This table lists the mean nearest-neighbour distance, surface energy and work function of 8 films that contain tungsten, calculated with PBE in VASP 6.6.1.

| crystal | crystal structure | film | mean nearest-neighbour distance (Å) | surface energy (J/m²) | work function (eV) |
|---|---|---|---|---|---|
| WMoSb2(11-20) | P-6m2 | 3.6 Å | 2.778 | 1.387 | 4.71 |
| WN(10-10) | wurtzite | 7.6 Å | 1.985 | 1.303 | 4.35 |
| Hf3WO8(100) | Cmmm | 3.4 Å | 1.994 | 1.657 | 6.32 |
| WMo2(010) | Fmmm | 11.2 Å | 2.681 | 2.927 | 4.56 |
| TiWC2(10-10) | R-3m | 4.4 Å | 1.999 | 3.376 | 4.51 |
| TiAl6W(010) | C2/m | 5.7 Å | 2.667 | 1.831 | 4.38 |
| MgW(100) | Cmmm | 6.7 Å | 2.683 | 1.821 | 3.63 |
| WSiGe(010) | Cmcm | 16.1 Å | 2.617 | 1.840 | 4.30 |

At 3.376 J/m², the surface energy of TiWC2(10-10) is the highest surface energy here. The lowest surface energy is that of WN(10-10), at 1.303 J/m². The surface energy doesn't follow the mean nearest-neighbour distance in any obvious pattern across this table. Compare WN(10-10) and TiWC2(10-10): almost the same mean nearest-neighbour distance, at 1.985 Å and 1.999 Å, but a surface energy of 1.303 J/m² against 3.376 J/m².